**Results for crystals of space group Pmm2: formation energy, density and volume per atom**

This table holds calculated formation energy, density and volume per atom for 9 crystals of space group Pmm2. The calculations used PBE and were run in SIESTA 5.4.2. Mean atomic mass comes from the chemical formula, not from the calculations.

```
crystal,mean atomic mass (u),formation energy (eV/atom),density (g/cm³),volume per atom (Å³)
BaCaAsI,95,-1.28,3.3,47.047
In4Sb3P,107,-0.12,5.2,34.035
ZnHgTeSe,118,-0.37,6.7,29.167
BaSrAl2Pt2,112,-0.81,7.0,26.463
Au6GeSn,172,-0.02,14.9,19.110
Al2SnPbO6,48,-1.50,4.2,18.645
AgIrW2,167,0.26,17.7,15.702
PtIrWMo,167,-0.31,18.2,15.243
PtIrSi2,111,-0.57,12.8,14.378
```

Of all crystals listed, AgIrW2 has the highest formation energy (0.26 eV/atom) and Al2SnPbO6 the lowest (−1.50 eV/atom). The mean atomic mass and the formation energy tend to increase together in this table. An exception: ZnHgTeSe has a higher mean atomic mass than In4Sb3P (118 u against 107 u), yet its formation energy of −0.37 eV/atom is lower than the −0.12 eV/atom of In4Sb3P.

The calculated volumes are from PBE. They are usually slightly larger than measured, so the densities are slightly low.